# Calculated bulk modulus and minimum optical phonon frequency of crystals that contain lead

The table lists the bulk modulus and minimum optical phonon frequency of 11 crystals that contain lead, which we calculate with PET-OMat-S in UPET.

```
crystal                    bulk modulus (GPa)  min. optical phonon at Γ (cm⁻¹)
TiFe2PbO6 (R3)                         144.59                            80.22
BaPbO3 (cubic perovskite)              100.65                            63.29
CaPbTe2 (R-3m)                          36.90                            52.45
ZnCu2PbS4 (Pmn2_1)                      63.12                            40.51
ZnPbSeS (R3m)                           39.45                            36.99
Sn9Pb (C2)                              42.30                            34.33
CdPb2Te2Se (P-3m1)                      43.42                            33.34
Cd3PbSe2S2 (Pm)                         42.42                            26.66
SnPbO3 (cubic perovskite)              144.15                          -114.06
SrRu2PbO6 (Fm-3m)                      156.76                          -192.90
BePbS2 (P4/mmm)                         61.62                          -364.78
```

TiFe2PbO6 has the highest minimum optical phonon frequency in the table, 80.22 cm⁻¹, and BePbS2 has the lowest minimum optical phonon frequency, -364.78 cm⁻¹. The minimum optical phonon frequency does not follow the bulk modulus in any clear way in this set. We find nearly the same bulk modulus for TiFe2PbO6 and SnPbO3, 144.59 GPa and 144.15 GPa, while their values of minimum optical phonon frequency, 80.22 cm⁻¹ and -114.06 cm⁻¹, differ clearly. Where the phonon table shows a negative frequency, we read it as an imaginary one. It indicates that the structure, in this form, is not stable. These calculations leave open whether every crystal here can be made. Some of them exist only on paper.